# Table of minimum direct gaps for crystals that contain lead

The minimum direct gaps shown here for 9 crystals that contain lead are calculated values. VASP 6.6.1 was used, with r2SCAN+rVV10 as the method. The crystal structures had been relaxed with PBE before these calculations. No calculation is needed for the mean atomic mass, which is given by the formula.

| crystal | mean atomic mass (u) | minimum direct gap (eV) |
|---|---|---|
| Pb8Te3Se3S2 (Pmm2) | 146.34 | 0.797 |
| Pb2SeS (R-3m) | 131.36 | 0.707 |
| SnPbO2 (R3m) | 89.48 | 1.557 |
| Ba2HfPbO6 (P4/mmm) | 75.63 | 1.692 |
| ScTaPb2O6 (Fm-3m) | 73.63 | 3.012 |
| HfTi2Pb3O9 (P-3m1) | 69.32 | 2.651 |
| ScPb2SbO6 (Fm-3m) | 67.71 | 3.167 |
| La2TiPbO6 (R-3) | 62.89 | 2.499 |
| SrTi2PbO6 (P4/mmm) | 48.65 | 2.342 |

Of all crystals in the table, Pb2SeS has the smallest minimum direct gap (0.707 eV) and ScPb2SbO6 the largest (3.167 eV). Crystals with a larger minimum direct gap tend to have a lower mean atomic mass. ScTaPb2O6 and SrTi2PbO6 go against this. Although the minimum direct gap of ScTaPb2O6 (3.012 eV) is larger than that of SrTi2PbO6 (2.342 eV), a higher mean atomic mass is obtained for ScTaPb2O6: 73.63 u against 48.65 u.

Calculations like these leave open whether all listed crystals can be made, since some of them exist only on paper.